## Calculated band gaps for crystals of space group P1

For 14 crystals of space group P1, PBE0@PBE calculations in GPAW 26.7.0 yield the band gaps shown in the table. A prior PBEsol relaxation fixes the structures used here. The mean atomic mass column reflects the formula of each crystal, not a computed value.

```
crystal       mean atomic mass (u)  band gap (eV)
ZrCdAu6SeS5                 116.05          1.800
AlGaIn2Te6                  109.19          1.986
MgZnCd2TeSe3                 84.88          2.650
Sn4P4IBr3                    80.45          1.560
SnSeS                        76.58          2.956
SiSn3Se4S4                   69.03          3.224
SiSnSe2S2                    61.48          3.328
AlGaIn2S6                    51.87          3.261
Al3GaPb2O8                   49.50          5.966
HfSiGeO6                     41.69          7.105
Cs4H4Se3SO16                 37.88          6.543
Na8GeSnO6                    29.45          3.346
Mg2WMoH4O10                  27.36          6.775
Li3AlGa2SO5                  24.94          5.247
```

In general, where the band gap is larger, the mean atomic mass is lower. HfSiGeO6 and Li3AlGa2SO5 go the other way. HfSiGeO6 has the larger band gap, 7.105 eV against 5.247 eV, and still its mean atomic mass is higher, 41.69 u against 24.94 u.

The 6 crystals that contain oxygen have a mean band gap of 5.830 eV, the others 2.596 eV. The band gap ranges from 1.560 eV for Sn4P4IBr3 up to 7.105 eV for HfSiGeO6.